### Defect formation energy, maximum gap near the Fermi level and outward shift of the neighbours of point defects in crystals that contain aluminium

This screening covered 15 point defects in crystals that contain aluminium. Their defect formation energy, maximum gap near the Fermi level and outward shift of the neighbours were computed with LDA in the unnamed code and are collected in the table.

| crystal | crystal structure | defect | defect formation energy (eV) | max. gap near the Fermi level (eV) | mean outward shift of neighbours (Å) |
|---|---|---|---|---|---|
| AlGa2InO6 | R3 | Al vacancy, cell of 39 atoms | 12.80 | 2.73 | 0.204 |
| Sc3AlN4 | Cmmm | Al vacancy, cell of 31 atoms | 7.98 | 0.34 | 0.186 |
| Al2GaInN4 | I-4 | In-on-Ga antisite, cell of 40 atoms | 1.31 | 2.19 | 0.157 |
| AlGaInAs3 | Cm | In-on-Al antisite (site 2 of 2), cell of 36 atoms | 0.64 | 0.50 | 0.129 |
| MgAl2O4 | spinel | Mg vacancy, cell of 27 atoms | 9.51 | 4.96 | 0.091 |
| Al4C3 | R-3m | C vacancy (5-fold site), cell of 27 atoms | 2.85 | 1.12 | 0.001 |
| AlInO3 | R3c | O vacancy, cell of 39 atoms | 5.27 | 1.72 | -0.025 |
| Y2ScAlN4 | R-3m | Al-on-Sc antisite, cell of 32 atoms | 2.56 | 0.24 | -0.043 |
| AlGaO3 | R3c | Al-on-Ga antisite, cell of 40 atoms | -3.02 | 4.34 | -0.051 |
| Al3GaO6 | R3 | O vacancy (site 1 of 2), cell of 39 atoms | 6.11 | 3.86 | -0.069 |
| ScAlGaInO6 | R3 | Al-on-Sc antisite, cell of 40 atoms | 1.57 | 3.23 | -0.120 |
| AlP | zinc blende | P vacancy, cell of 53 atoms | 3.01 | 1.06 | -0.162 |
| AlGaCu2Se4 | I-4 | Al vacancy, cell of 39 atoms | 3.16 | 0.64 | -0.193 |
| Al2AsP | R3m | Al vacancy (next to 3 As and 1 P), cell of 51 atoms | 4.29 | 0.95 | -0.283 |
| GaAlAs2 | P-4m2 | As vacancy, cell of 63 atoms | 3.58 | 0.64 | -0.304 |

Knowing the defect formation energy of a crystal in this set tells us little about its outward shift of the neighbours. Among the crystals that contain nitrogen, 3 in number, the mean outward shift of the neighbours is 0.100 Å, against -0.065 Å among the others. The outward shift of the neighbours ranges from -0.304 Å for the As vacancy in GaAlAs2 to 0.204 Å for the Al vacancy in AlGa2InO6. Here the defects carry no charge, and the energies refer to atoms taken from or given to the pure elements.